Defect formation energy and maximum gap near the Fermi level in a set of oxygen vacancies in crystals that contain oxygen

We calculated the defect formation energy and maximum gap near the Fermi level of 9 oxygen vacancies in crystals that contain oxygen with LDA in GPAW, and the table collects the results.

```
crystal,crystal structure,defect,defect formation energy (eV),max. gap near the Fermi level (eV)
Mg2NbAlO6,R3,"O vacancy (site 2 of 2), cell of 39 atoms",7.132,2.77
Hf3TiO8,I-42m,"O vacancy (3-fold site), cell of 23 atoms",6.473,2.41
HfTi3O8,Pm,"O vacancy (site 8 of 8), cell of 23 atoms",6.229,2.34
Zr2SiGeO8,I-4,"O vacancy (next to 1 Si), cell of 23 atoms",6.247,2.03
MgZnO2,P3m1,"O vacancy (site 2 of 8), cell of 47 atoms",4.428,1.80
MgZn3O4,P3m1,"O vacancy (site 4 of 4), cell of 31 atoms",4.535,1.70
Mg2PtO4,Imma,"O vacancy (next to 2 Mg and 2 Pt), cell of 27 atoms",3.790,0.59
WO3,ReO3 type,"O vacancy, cell of 31 atoms",0.477,0.54
CrClO,–,"O vacancy, sheet, cell of 23 atoms",5.161,0.44
```

The maximum gap near the Fermi level ranges from 0.44 eV for the O vacancy in CrClO to 2.77 eV for the O vacancy in Mg2NbAlO6. A higher defect formation energy tends to go with a larger maximum gap near the Fermi level in this table. For the O vacancy in CrClO and the O vacancy in MgZnO2, the defect formation energy is 5.161 eV and 4.428 eV, and the maximum gap near the Fermi level is 0.44 eV and 1.80 eV. Here the crystal with the higher defect formation energy has the smaller maximum gap near the Fermi level, against the tendency.